**Calculated Poisson's ratio, density and volume per atom across crystals of space group P3m1**

Below are 13 crystals of space group P3m1. For each one the table gives the Poisson's ratio, density and volume per atom, as calculated with PET-OMAD-S+D3(BJ) in UPET.

| crystal | Poisson's ratio | density (g/cm³) | volume per atom (Å³) |
|---|---|---|---|
| Y2Al3GaN6 | 0.2522 | 5.60 | 10.2 |
| YScGaN3 | 0.3032 | 6.02 | 11.3 |
| Ga5In3N8 | 0.3069 | 6.60 | 12.7 |
| Sc5In3N8 | 0.3202 | 5.26 | 13.4 |
| AlGaIn4N6 | 0.3271 | 6.46 | 13.7 |
| W4Te3Se5 | 0.2377 | 10.31 | 20.3 |
| AlGaIn4P6 | 0.3076 | 4.46 | 23.0 |
| MgCdHgS3 | 0.3938 | 5.12 | 23.5 |
| ZnCdSe2 | 0.3588 | 5.72 | 24.4 |
| ZnHgSe2 | 0.3611 | 7.14 | 24.6 |
| Zn5CdTe3Se3 | 0.3344 | 5.83 | 25.2 |
| AlGaIn4As6 | 0.3113 | 5.44 | 25.6 |
| Cd3Te2S | 0.3704 | 5.80 | 29.8 |

Of all entries, MgCdHgS3 has the highest Poisson's ratio at 0.3938, and W4Te3Se5 has the lowest Poisson's ratio at 0.2377. In most cases, the crystals with a larger volume per atom also show a higher Poisson's ratio. Counterexample: AlGaIn4As6, volume per atom 25.6 Å³, Poisson's ratio 0.3113, against MgCdHgS3, volume per atom 23.5 Å³, Poisson's ratio 0.3938. The volume per atom is larger for AlGaIn4As6, the Poisson's ratio lower. W4Te3Se5 also breaks the pattern relative to Ga5In3N8. With 20.3 Å³, its volume per atom is larger than the 12.7 Å³ of Ga5In3N8, while its Poisson's ratio is lower, at 0.2377 compared with 0.3069. The 4 crystals that contain cadmium have a mean Poisson's ratio of 0.3644. The rest average 0.3030.